### Table of formation energy, density and volume per atom for crystals that contain tellurium

SevenNet 0.13.0 was used with SevenNet-0 to calculate formation energy, density and volume per atom. The calculations cover 12 crystals that contain tellurium. The table below gives the results. The mean atomic mass is fixed by the composition. The calculations play no part in it.

| crystal | mean atomic mass (u) | formation energy (eV/atom) | density (g/cm³) | volume per atom (Å³) |
|---|---|---|---|---|
| Ba2TeO (P3m1) | 104.6 | -1.897 | 4.18 | 41.49 |
| Cd10Hg2Te10SeS (P1) | 121.3 | -0.450 | 5.75 | 35.03 |
| Mg2ZnCdTe4 (P3m1) | 92.1 | -0.689 | 4.54 | 33.71 |
| Cd2TeSe (P3m1) | 107.8 | -0.544 | 5.40 | 33.14 |
| HgSn3Te3Se (Amm2) | 127.3 | -0.287 | 6.68 | 31.66 |
| SrCaTeS (R3m) | 71.8 | -1.886 | 3.93 | 30.38 |
| GaInTeSe (Fmmm) | 97.8 | -0.415 | 5.50 | 29.52 |
| Zn2Cd2TeSe3 (P3m1) | 90.0 | -0.606 | 5.29 | 28.24 |
| Mg3TeSeS (P3m1) | 51.9 | -1.154 | 3.09 | 27.90 |
| V4GaTe8 (F-43m) | 99.6 | -0.354 | 6.02 | 27.45 |
| NiTe2 (CdI2 type) | 104.6 | -0.255 | 7.48 | 23.22 |
| NaTe2O6 (Fd-3m) | 41.6 | -1.102 | 4.38 | 15.76 |

The density ranges from 3.09 g/cm³ for Mg3TeSeS to 7.48 g/cm³ for NiTe2. The density and the formation energy mostly rise together. Where the density is higher, the formation energy is usually higher too. The tendency does not hold for every pair. For Ba2TeO, the density is higher than for Mg3TeSeS (4.18 g/cm³ and 3.09 g/cm³), but the formation energy is lower (-1.897 eV/atom and -1.154 eV/atom). The 3 crystals that contain sulfur have a mean density of 4.26 g/cm³. The other crystals have a mean density of 5.50 g/cm³.